For 8 point defects in crystals that contain gallium we ran PBEsol calculations in VASP 6.6.1. The table shows the resulting defect formation energy and gap between filled and empty levels.

| crystal | crystal structure | defect | defect formation energy (eV) | gap between filled and empty levels (eV) |
|---|---|---|---|---|
| Al2GaAs3 | P3m1 | As vacancy (next to 1 Al and 3 Ga), cell of 23 atoms | 3.099 | 0.000 |
| AlGa2P3 | P3m1 | Al vacancy (site 2 of 2), cell of 35 atoms | 4.803 | 0.000 |
| GaCuSe2 | I-42d | Ga-on-Cu antisite, cell of 32 atoms | 1.540 | 0.000 |
| GaInN2 | P3m1 | N vacancy (next to 1 Ga and 3 In), cell of 35 atoms | 1.523 | 0.000 |
| SrGa2Te2Se2 | Cccm | Sr-on-Te antisite, cell of 28 atoms | 0.652 | 0.248 |
| GaInP2 | P3m1 | Ga-on-In antisite, cell of 36 atoms | -0.495 | 0.647 |
| LiGa2CuS4 | I-42m | Cu-on-Li antisite, cell of 32 atoms | 1.707 | 0.786 |
| ScAlGaInN4 | P2/m | In-on-Al antisite, cell of 32 atoms | 3.448 | 1.894 |

The 3 crystals that contain indium have a mean gap between filled and empty levels of 0.847 eV. For the others the mean is 0.207 eV. We do not see any clear link between gap between filled and empty levels and defect formation energy for these crystals.

All defects here are neutral. Their energies refer to atoms exchanged with the pure elements.